For 18 films with (11-20) faces we ran PET-OMat-S calculations in UPET. The table shows the resulting mean nearest-neighbour distance and surface energy.

\begin{tabular}{lrrrr}
\hline
crystal & crystal structure & film & mean nearest-neighbour distance (Å) & surface energy (J/m²) \\
\hline
ZnS(11-20) & R3m & 7.7 Å & 2.292 & 0.4 \\
ZrCrCN(11-20) & P3m1 & 6.0 Å & 1.929 & 1.0 \\
Al3Ga2Sb4P(11-20) & R3m & 4.2 Å & 2.543 & 0.4 \\
KAgMo2C2(11-20) & P-6m2 & 6.2 Å & 2.264 & 1.0 \\
MgSiO3(11-20) & R3c & 9.8 Å & 1.747 & 1.0 \\
AlAg(11-20) & R-3m & 8.9 Å & 2.750 & 0.8 \\
GaInSbAs(11-20) & P3m1 & 6.4 Å & 2.596 & 0.3 \\
AlN(11-20) & P6\_3/mmc & 6.6 Å & 1.884 & 2.0 \\
CrB2(11-20) & P6/mmm & 5.9 Å & 1.868 & 2.6 \\
Co2Pd(11-20) & CdI2 type & 3.9 Å & 2.403 & 1.9 \\
CoAg(11-20) & WC type & 8.1 Å & 2.483 & 0.9 \\
WMoN2(11-20) & P3m1 & 5.8 Å & 1.969 & 1.3 \\
Cd2TeSe(11-20) & P3m1 & 8.9 Å & 2.687 & 0.2 \\
FePd(11-20) & R-3m & 5.3 Å & 2.515 & 1.7 \\
GaInP2(11-20) & P3m1 & 6.1 Å & 2.407 & 0.6 \\
ZnHgTeS(11-20) & P3m1 & 4.3 Å & 2.413 & 0.1 \\
GaCuTe2(11-20) & R-3m & 6.1 Å & 2.677 & 0.3 \\
V2C(11-20) & CdI2 type & 7.2 Å & 1.979 & 3.4 \\
\hline
\end{tabular}

Among these crystals, AlAg(11-20) has the largest mean nearest-neighbour distance (2.750 Å) and MgSiO3(11-20) the smallest (1.747 Å). Crystals with a larger mean nearest-neighbour distance tend to have a lower surface energy, though not in every case. Compare AlAg(11-20) with ZnHgTeS(11-20): AlAg(11-20) has a larger mean nearest-neighbour distance (2.750 Å versus 2.413 Å), and still its surface energy of 0.8 J/m² is higher than the 0.1 J/m² of ZnHgTeS(11-20). FePd(11-20) is also an exception when compared with ZnS(11-20). Its mean nearest-neighbour distance is larger, 2.515 Å compared with 2.292 Å, while its surface energy is higher, 1.7 J/m² compared with 0.4 J/m². Compare WMoN2(11-20) and V2C(11-20). Their mean nearest-neighbour distance is close (1.969 Å versus 1.979 Å), while their surface energy is not (1.3 J/m² versus 3.4 J/m²).